For 7 crystals of three elements I have computed the shear modulus, transverse speed of sound, mean nearest-neighbour distance and maximum zone-centre phonon frequency without LO shift with PET-OMat-S, using UPET 0.3.1. The results are collected in the table below.

```
crystal                shear modulus (GPa)  transverse speed of sound (km/s)  mean nearest-neighbour distance (Å)  max. phonon at Γ, no LO shift (cm⁻¹)
Zn3Pt3Sn2 (Pm)                       27.34                              1.51                                 2.67                                   205
GaIn2Sb3 (Imm2)                      19.37                              1.90                                 2.76                                   191
Ni2CuSn (Ama2)                       51.09                              2.34                                 2.56                                   242
FeNiPt2 (Pmmm)                      114.24                              2.68                                 2.64                                   243
Fe2Co3Ni3 (P-4m2)                    87.08                              3.15                                 2.48                                   275
ScNiSb (half-Heusler)                68.29                              3.22                                 2.64                                   240
Sc3AlGe (Pm-3m)                      38.15                              3.53                                 2.72                                   371
```

- There is a tendency, though not a strict one, for the shear modulus to decrease as the mean nearest-neighbour distance increases.
- I note an exception in FeNiPt2 and Ni2CuSn. Although FeNiPt2 has a larger mean nearest-neighbour distance (2.64 Å) than Ni2CuSn (2.56 Å), its shear modulus of 114.24 GPa is higher than the 51.09 GPa found for Ni2CuSn.
- No crystal in the table exceeds GaIn2Sb3 in mean nearest-neighbour distance (2.76 Å), and none falls below Fe2Co3Ni3 (2.48 Å).